Listed below are the net spin moment per atom and density of states near the Fermi level of 11 crystals that contain manganese, as calculated with PBE in SIESTA 5.4.2. For the geometry, we used structures that had already been relaxed with PBEsol. Unlike the other columns, the mean atomic mass is simply worked out from the formula.

\begin{tabular}{lrrr}
\hline
crystal & mean atomic mass (u) & net moment per atom (μB) & DOS within 0.2 eV of the Fermi level (states/eV per atom) \\
\hline
Mn2FeNi5 (Pmmm) & 57.40 & 1.34 & 1.0 \\
K2LiMnF6 (Fm-3m) & 25.41 & 0.40 & 0.4 \\
MnFeGe (P6\_3/mmc) & 61.14 & 0.91 & 0.7 \\
CaMn2P2 (P-3m1) & 42.38 & 0.73 & 0.6 \\
KMnIrAs2 (I-4m2) & 87.22 & 0.39 & 0.3 \\
NaScMn4As4 (C2/m) & 58.74 & 0.75 & 0.6 \\
MnFe2Si (Heusler) & 48.68 & 0.75 & 1.0 \\
MgMnGe (P4/nmm) & 50.62 & 0.67 & 0.5 \\
NaMnH4 (Cmmm) & 13.66 & 0.48 & 0.2 \\
BaMn2As2 (I4/mmm) & 79.41 & 0.76 & 0.7 \\
NbMnSi2 (P2\_1) & 51.00 & 0.33 & 0.6 \\
\hline
\end{tabular}

On the whole, a higher density of states near the Fermi level tends to come with a larger net spin moment per atom. NbMnSi2 and NaMnH4 go against this tendency. With a density of states near the Fermi level of 0.6 states/eV per atom, NbMnSi2 is above NaMnH4 (0.2 states/eV per atom), while the net spin moment per atom of NbMnSi2, 0.33 μB, is smaller than that of NaMnH4, 0.48 μB. MnFe2Si and MnFeGe form a further exception: MnFe2Si has the higher density of states near the Fermi level of the two (1.0 states/eV per atom against 0.7 states/eV per atom), but its net spin moment per atom is smaller than that of MnFeGe (0.75 μB against 0.91 μB). Mn2FeNi5 has the largest net spin moment per atom of all entries (1.34 μB), while NbMnSi2 has the smallest (0.33 μB). Among the entries, 3 crystals contain iron. Their net spin moment per atom averages 1.00 μB, and that of the other crystals 0.56 μB.